# Crystals that contain lead: mean nearest-neighbour distance, density and formation energy

For 9 crystals that contain lead, the mean nearest-neighbour distance, density and formation energy were calculated with MACE-MPA-0 in MACE 0.3.16. The values are given below. The mean atomic mass is not a calculated result. It follows from the formula.

```
crystal             mean nearest-neighbour distance (Å)  density (g/cm³)  formation energy (eV/atom)  mean atomic mass (u)
BaRu2PbO6 (I-42m)                                 2.155            8.123                     -1.4611                  64.3
BaTi2PbO6 (P4/mmm)                                2.158            6.931                     -2.8292                  53.6
ZrHfSnPbO6 (F-43m)                                2.250            7.903                     -2.5649                  69.2
Pt3Pb2TeS (R3m)                                   2.605           11.658                     -0.2676                 165.6
AlGaPbTe4 (I222)                                  2.782            5.850                     -0.3819                 116.3
Mg2ZnPbTe4 (R3m)                                  2.821            4.750                     -0.6049                 103.9
LaCuPb (P6_3/mmc)                                 2.948            8.812                     -0.4109                 136.6
Na2MgPb (P6_3/mmc)                                3.149            3.966                     -0.1374                  69.4
BaMnPbBi (Imm2)                                   3.161            7.543                     -0.2015                 152.1
```

The formation energy of Na2MgPb, -0.1374 eV/atom, is the highest formation energy in the table. At the other end stands BaTi2PbO6 with -2.8292 eV/atom. Crystals with a larger mean nearest-neighbour distance mostly have a higher formation energy as well. Against the tendency, the formation energy of Mg2ZnPbTe4 is lower than that of Pt3Pb2TeS (-0.6049 eV/atom against -0.2676 eV/atom), although Mg2ZnPbTe4 has the larger mean nearest-neighbour distance (2.821 Å against 2.605 Å). BaRu2PbO6 (mean nearest-neighbour distance 2.155 Å, formation energy -1.4611 eV/atom) and BaTi2PbO6 (mean nearest-neighbour distance 2.158 Å, formation energy -2.8292 eV/atom) match in the one property but not in the other. Mean formation energy: -2.2851 eV/atom for the 3 crystals that contain oxygen, -0.3340 eV/atom for all others. Calculations like these leave open whether all of the crystals can be made, and some of them exist only on paper.